The table holds 9 films that contain aluminium. It lists their electron affinity and band gap. GPAW was used to compute these with PBE. Before these calculations, the structures had been relaxed with PBEsol.

```
crystal            crystal structure                     film  electron affinity (eV)  band gap (eV)
Al2GaN3(010)                       –  14 Å, Al at the surface                    3.26          2.342
Al7As5P2(110)                      –   14 Å, P at the surface                    4.49          0.796
Al3In2P5(100)                   Imm2                    6.0 Å                    4.91          0.523
Al2GaP3(010)                    Imm2                   17.4 Å                    4.29          1.162
AlCuTe2(110)                   I-42d                    6.4 Å                    4.67          0.218
AlIn2As3(11-20)                 P3m1                    8.4 Å                    3.77          1.187
AlGa4InAs2P4(010)                 Cm                   11.9 Å                    4.26          0.865
Al2PN(11-20)                    P3m1                    5.2 Å                    3.92          1.435
AlGa2AsP2(010)                    Cm                    7.8 Å                    4.19          1.182
```

The electron affinity mostly falls as the band gap grows. A few crystals may break this pattern. Compare Al3In2P5(100) with AlCuTe2(110). The band gap is larger for Al3In2P5(100), at 0.523 eV against 0.218 eV. The electron affinity of Al3In2P5(100), 4.91 eV, is nevertheless larger than that of AlCuTe2(110), 4.67 eV. Of all crystals here, Al3In2P5(100) has the largest electron affinity. Its value is 4.91 eV. The smallest electron affinity is that of Al2GaN3(010), at 3.26 eV.